The table lists the distance to the site's neighbours and change in volume per atom of 11 point defects in crystals that contain phosphorus. All values were calculated with PBE in VASP.

```
crystal     crystal structure                      defect  mean distance to neighbours (Å)  change in volume (%)
InP3                     R-3m                    8.33% As                            2.348                 1.471
Ca3Ag3BiP2                P-6  Ge-doped, cell of 27 atoms                            2.959                 1.007
TlSbPF                    R3m  Pb-doped, cell of 28 atoms                            2.862                -4.330
GaIn5As4P2                 Cm  Al-doped, cell of 24 atoms                            2.469                -2.038
AlGaIn2P4                 R3m                      25% Te                            2.876                10.747
ZrRuP                   P-62m                    11.1% As                            2.706                 0.931
Mn2P                    P-62m                    16.7% As                            2.410                 2.731
Ga3InP4                 P-43m                      25% Si                            2.460                 2.056
AlGaSbP                  P3m1  Ge-doped, cell of 36 atoms                            2.586                 0.460
Hf2PN                    R-3m                       25% C                            2.300                 0.780
SrHgPBr                  Pmm2  Sb-doped, cell of 32 atoms                            2.728                 1.232
```

The distance to the site's neighbours and the change in volume per atom are not clearly related here. Ge-doped Ca3Ag3BiP2 has the largest distance to the site's neighbours in the table, at 2.959 Å. Hf2PN with 25% C has the smallest, at 2.300 Å.